**Volume per atom, transverse speed of sound and Poisson's ratio of crystals that contain tungsten**

For 13 crystals that contain tungsten I computed the volume per atom, transverse speed of sound and Poisson's ratio with EAM. The calculations were carried out in LAMMPS, and the table summarizes the results. Unlike the other columns, the mean atomic mass is not a result of the calculations but is fixed by the formula.

\begin{tabular}{lrrrrr}
\hline
crystal & structure & mean atomic mass (u) & volume per atom (Å³) & transverse speed of sound (km/s) & Poisson's ratio \\
\hline
WMo8 & I4/mmm & 106 & 15.68 & 3.367 & 0.300 \\
TaWMo4 & Cmme & 125 & 16.01 & 3.008 & 0.306 \\
W3Mo5 & P2/m & 129 & 15.83 & 3.163 & 0.304 \\
TaWMo2 & Heusler & 139 & 16.27 & 2.809 & 0.307 \\
W4Mo3 & Fmmm & 146 & 15.84 & 3.052 & 0.291 \\
W4Mo3 & Fmm2 & 146 & 15.81 & 3.053 & 0.290 \\
Ta3WMo2 & Amm2 & 153 & 16.72 & 2.503 & 0.321 \\
TaW3Mo2 & Amm2 & 154 & 16.11 & 2.840 & 0.299 \\
TaW2Mo & Pmmm & 161 & 16.28 & 2.718 & 0.299 \\
TaAgW2 & Cmm2 & 164 & 17.02 & 2.193 & 0.325 \\
CoW7 & C2/m & 168 & 15.58 & 2.757 & 0.280 \\
W6Mo & R-3 & 171 & 15.86 & 2.933 & 0.282 \\
Ta3AgW4 & Pm & 173 & 16.98 & 2.376 & 0.317 \\
\hline
\end{tabular}

The volume per atom and the transverse speed of sound broadly run against each other in this table. A larger volume per atom usually comes with a lower transverse speed of sound. I find a departure from this tendency in TaWMo4 and CoW7. The volume per atom is 16.01 Å³ for TaWMo4 and 15.58 Å³ for CoW7, so it is larger for TaWMo4, yet the transverse speed of sound of TaWMo4, 3.008 km/s, is higher than the 2.757 km/s of CoW7.